For 16 crystals of the WC type, lattice parameter c, mean nearest-neighbour distance and density were calculated with PET-MAD-S 1.6 using UPET. The results are listed below. The mean atomic mass needs no calculation. It is fixed by the formula.

| crystal | mean atomic mass (u) | c (Å) | mean nearest-neighbour distance (Å) | density (g/cm³) |
|---|---|---|---|---|
| CrN | 33 | 2.5865 | 2.0202 | 6.77 |
| TiS | 40 | 3.2458 | 2.4830 | 4.46 |
| TiCo | 53 | 3.9128 | 2.5301 | 6.78 |
| LiPd | 57 | 4.1272 | 2.6128 | 6.84 |
| TiSe | 63 | 3.3972 | 2.6026 | 6.14 |
| TiRh | 75 | 4.0202 | 2.6309 | 8.32 |
| TaC | 96 | 2.8541 | 2.2700 | 13.87 |
| WC | 98 | 2.8543 | 2.2086 | 15.44 |
| RuMo | 99 | 4.2936 | 2.6886 | 11.19 |
| WN | 99 | 2.8837 | 2.1872 | 16.21 |
| LiPt | 101 | 4.2009 | 2.6314 | 12.23 |
| RhRu | 102 | 4.3246 | 2.6635 | 12.46 |
| TaCu | 122 | 4.5205 | 2.7744 | 13.35 |
| CuPt | 129 | 4.3022 | 2.6603 | 15.68 |
| CdPb | 160 | 5.3361 | 3.3285 | 9.67 |
| AuPt | 196 | 4.8743 | 2.7953 | 19.74 |

Crystals with a larger mean nearest-neighbour distance mostly have a larger lattice parameter c as well. TaC and WN run against this tendency. TaC has the larger mean nearest-neighbour distance, 2.2700 Å against 2.1872 Å, yet its lattice parameter c is smaller: 2.8541 Å against 2.8837 Å. Of all entries, CdPb shows the largest mean nearest-neighbour distance and CrN the smallest: 3.3285 Å against 2.0202 Å.